# Calculated distance to the site's neighbours and substitution energy for point defects in crystals that contain nitrogen

The table lists distance to the site's neighbours and substitution energy for 6 point defects in crystals that contain nitrogen, calculated with r2SCAN+D3(BJ) in the unnamed code.

```
crystal	crystal structure	defect	mean distance to neighbours (Å)	substitution energy (eV)
AgNO2	Imm2	Si-doped, cell of 32 atoms	1.5964	-2.93
InB2N3	P3m1	Ge-doped, cell of 48 atoms	1.9889	-1.69
ZrZnN2	P3m1	Ge-doped, cell of 36 atoms	2.5257	4.23
ZrMoN2	P-6m2	O-doped, cell of 36 atoms	2.3256	-1.01
GaN	zinc blende	Ru-doped, cell of 32 atoms	2.0111	4.95
ZrHf3Nb4N8	P-6m2	O-doped, cell of 32 atoms	2.2740	-1.14
```

In substitution energy, the table spans from Si-doped AgNO2, at -2.93 eV, up to Ru-doped GaN, at 4.95 eV. There is a general tendency for a higher substitution energy to go with a larger distance to the site's neighbours. The comparison of Ru-doped GaN with O-doped ZrMoN2 runs against the tendency: the substitution energy of Ru-doped GaN is higher (4.95 eV against -1.01 eV), whereas its distance to the site's neighbours is smaller (2.0111 Å against 2.3256 Å).